We calculated the band gaps of 8 crystals that contain rubidium with PBE0@PBE, using GPAW 26.7.0. The results are collected in the table. The crystal structures had been relaxed with PBEsol before these calculations. The mean atomic mass in the table is not a result of the calculations. It follows directly from the formula.

```
crystal               band gap (eV)  mean atomic mass (u)
Rb2GeSe3 (C2/m)                3.13                    80
Rb2AgPO4 (P2_1/m)              4.78                    47
RbInH8N4 (P4/n)                4.57                    19
CsRbPbCl6 (F-43m)              3.16                    71
RbO (P6_3/mmc)                 4.85                    51
Rb2Se (antifluorite)           3.45                    83
RbLiH2O2 (Pm)                  5.51                    21
Rb2LiRhCl6 (P-3m1)             4.11                    49
```

The band gap ranges from 3.13 eV for Rb2GeSe3 to 5.51 eV for RbLiH2O2. On the whole, a larger band gap goes together with a lower mean atomic mass in this table. The tendency does not hold for RbO and RbInH8N4. With 4.85 eV against 4.57 eV, RbO has the larger band gap, but with 51 u against 19 u, its mean atomic mass is higher. The mean band gap is 5.05 eV for the 3 crystals that contain oxygen and 3.68 eV for all others.